# Crystals of four elements compared by density and Young's modulus

The table lists density and Young's modulus for 9 crystals of four elements. All values were calculated with PET-MAD-S 1.6 in UPET.

```
crystal      structure  density (g/cm³)  Young's modulus (GPa)
AlAg12SiSb2       Fmm2            9.131                   58.3
AlHgW2O8          C2/c            8.628                  128.2
YW6P4Cl4           P-1            8.409                   81.0
HfSiGe2O8         Cmm2            6.834                  364.9
TiTa2VSi8           Cm            6.760                  220.5
Sc3Ga2InN6        P2/m            5.991                  312.8
YNbCu2Si4         P4mm            5.549                  192.9
Al2InSb2As       I-4m2            4.679                   69.8
Rb2CaZnBr6       Fm-3m            3.879                   32.2
```

At the top of the range is HfSiGe2O8, with the highest Young's modulus: 364.9 GPa. At the bottom is Rb2CaZnBr6, with 32.2 GPa. Compare Young's modulus with density. No clear pattern emerges in this table.